Using the unnamed code with PBE, we obtained the minimum optical phonon frequency and elastic constant C33 of 16 crystals of space group P3m1, listed in the table below.

<table>
<tr><th>crystal</th><th>min. optical phonon at Γ (cm⁻¹)</th><th>C33 (GPa)</th></tr>
<tr><td>KTlSnF6</td><td>-42.7</td><td>31.1</td></tr>
<tr><td>Al2GaN3</td><td>146.2</td><td>362.0</td></tr>
<tr><td>Ga2InAs2P</td><td>45.7</td><td>126.4</td></tr>
<tr><td>Si5GeC6</td><td>116.2</td><td>510.8</td></tr>
<tr><td>SiGe11</td><td>39.3</td><td>147.5</td></tr>
<tr><td>Al2GaSb2As</td><td>43.8</td><td>106.5</td></tr>
<tr><td>Ge2Pb3C</td><td>27.0</td><td>80.6</td></tr>
<tr><td>ScInN2</td><td>120.1</td><td>163.1</td></tr>
<tr><td>LaY</td><td>38.7</td><td>66.8</td></tr>
<tr><td>NbMoN2</td><td>129.0</td><td>711.8</td></tr>
<tr><td>ScAlP2</td><td>74.8</td><td>104.1</td></tr>
<tr><td>CdHg2Te2Se</td><td>19.9</td><td>62.5</td></tr>
<tr><td>ZnHgTeSe</td><td>25.9</td><td>81.9</td></tr>
<tr><td>MgHgTeSe</td><td>31.9</td><td>59.9</td></tr>
<tr><td>CaTiSeO2</td><td>143.6</td><td>163.3</td></tr>
<tr><td>GaBP2</td><td>120.0</td><td>291.6</td></tr>
</table>

Crystals with a higher minimum optical phonon frequency mostly have a higher elastic constant C33 as well. An exception appears between ScAlP2 (minimum optical phonon frequency 74.8 cm⁻¹, elastic constant C33 104.1 GPa) and SiGe11 (minimum optical phonon frequency 39.3 cm⁻¹, elastic constant C33 147.5 GPa). The minimum optical phonon frequency is higher for ScAlP2, but its elastic constant C33 is lower. Imaginary phonon frequencies appear in the table with a minus sign. A structure that has one is not stable in the form computed here.